The table lists 11 crystals that contain sulfur with their effective electron mass and formation energy. All values were calculated with PBE+D3(BJ) in SIESTA. These results say nothing about whether each crystal can actually be made. Some of them exist only on paper.

```
crystal        structure  electron mass (mₑ)  formation energy (eV/atom)
Mg2Zn3SnSe3S3       P31m                0.49                     −0.8231
SnS2               Fd-3m                0.39                     −0.5782
Ba3ZnP2S          P4/mmm                0.39                     −1.2941
Mg6Te4SeS           C222                0.21                     −0.9639
Zn5Cd3S8              Pm                0.17                     −0.8672
GaInS2             P-3m1                0.16                     −0.6544
Al2GaIn3Se4S2         Cm                0.15                     −0.6294
InS             P6_3/mmc                0.14                     −0.6390
Ga4Se3S             P3m1                0.13                     −0.6221
Cd3TeSeS              Cc                0.08                     −0.5065
Cd7Se6S             Imm2                0.07                     −0.5562
```

Compare the effective electron mass with the formation energy. In most cases the crystal whose effective electron mass is larger has the lower formation energy. SnS2 is an exception. Its effective electron mass is larger than that of GaInS2 (0.39 mₑ against 0.16 mₑ). Yet its formation energy is higher: −0.5782 eV/atom against −0.6544 eV/atom. The highest formation energy belongs to Cd3TeSeS, with −0.5065 eV/atom. The lowest formation energy belongs to Ba3ZnP2S, with −1.2941 eV/atom.